**A survey of density of states near the Fermi level and maximum shift of a host atom in boron interstitials in crystals that contain nitrogen**

All entries in the table below, the density of states near the Fermi level and maximum shift of a host atom of 16 boron interstitials in crystals that contain nitrogen, are results of calculations with PBE performed in VASP 6.6.1.

```
crystal   crystal structure                                                                      defect  DOS within 0.4 eV of the Fermi level (states/eV per atom)  max. shift of a host atom (Å)
Ta2NbN3              Pmc2_1                                            B interstitial, cell of 25 atoms                                                      0.243                          0.282
TaNbN                  P31m                                            B interstitial, cell of 28 atoms                                                      0.462                          0.111
ZrN               NiAs type                                            B interstitial, cell of 37 atoms                                                      0.273                          1.549
W3MoN4                 P3m1                                            B interstitial, cell of 33 atoms                                                      0.580                          1.067
HfTi2CN2               P3m1                                            B interstitial, cell of 25 atoms                                                      0.349                          0.523
HfWN2                 P-6m2                                            B interstitial, cell of 33 atoms                                                      0.410                          1.631
HfTiN2                P-6m2                                            B interstitial, cell of 37 atoms                                                      0.326                          0.588
HfTi2N3               P-3m1                                            B interstitial, cell of 25 atoms                                                      0.381                          0.460
WN                 wurtzite                                            B interstitial, cell of 37 atoms                                                      0.568                          1.181
TaNbN2                P-3m1  B interstitial, +1.2% biaxial strain in the (0001) plane, cell of 33 atoms                                                      0.230                          1.532
VWN2               P6_3/mmc                                            B interstitial, cell of 33 atoms                                                      0.320                          0.119
MoN                  P6_3mc                                            B interstitial, cell of 33 atoms                                                      0.424                          0.242
ZrNbN2                P-6m2                                            B interstitial, cell of 37 atoms                                                      0.329                          1.491
Hf4Al2CN              P-3m1                                            B interstitial, cell of 33 atoms                                                      0.352                          0.274
WMoN2                  P3m1                                            B interstitial, cell of 33 atoms                                                      0.400                          0.227
TaMoN                P4/nmm                                            B interstitial, cell of 25 atoms                                                      0.318                          0.339
```

The maximum shift of a host atom spans a range from 0.111 Å for the B interstitial in TaNbN to 1.631 Å for the B interstitial in HfWN2. Knowing the density of states near the Fermi level of a crystal here tells us little about its maximum shift of a host atom, since the two do not appear to be related in any clear way. With a density of states near the Fermi level of 0.326 states/eV per atom for the B interstitial in HfTiN2 and 0.329 states/eV per atom for the B interstitial in ZrNbN2, the two crystals are close in this respect, but their maximum shift of a host atom values of 0.588 Å and 1.491 Å are clearly apart.